Listed: 18 crystals of the WC type, with their minimum optical phonon frequency, density and lattice parameter a from PBE calculations in VASP.

\begin{tabular}{lrrr}
\hline
crystal & min. optical phonon at Γ (cm⁻¹) & density (g/cm³) & a (Å) \\
\hline
MgIn & 104.36 & 4.7 & 3.40 \\
TaP & 330.27 & 11.0 & 3.32 \\
NbC & 480.80 & 7.5 & 3.05 \\
NbAl & 172.58 & 5.7 & 2.94 \\
CoCu & 114.63 & 8.8 & 2.50 \\
NbP & 324.65 & 6.4 & 3.33 \\
NbN & 505.12 & 8.1 & 2.96 \\
LiPd & 187.25 & 6.7 & 2.80 \\
IrRu & 161.50 & 17.2 & 2.74 \\
TaN & 511.62 & 14.8 & 2.95 \\
ZrGa & 97.13 & 6.7 & 3.12 \\
VN & 544.93 & 6.3 & 2.74 \\
CuRh & 107.72 & 10.4 & 2.67 \\
WN & 448.32 & 15.8 & 2.87 \\
CoAg & 88.65 & 9.5 & 2.71 \\
MoC & 517.79 & 8.6 & 2.92 \\
TaAs & 237.12 & 12.1 & 3.42 \\
WSi & 324.12 & 11.7 & 3.15 \\
\hline
\end{tabular}

The largest lattice parameter a belongs to TaAs, at 3.42 Å. The smallest belongs to CoCu, at 2.50 Å. Lattice parameter a and density appear unrelated in these data. Average lattice parameter a of the 3 crystals that contain tantalum: 3.23 Å. Of the others: 2.93 Å. MgIn and TaAs have nearly the same lattice parameter a (3.40 Å and 3.42 Å) but clearly different densities: 4.7 g/cm³ and 12.1 g/cm³.

PBE usually gives volumes slightly larger than measured, and so densities slightly too low.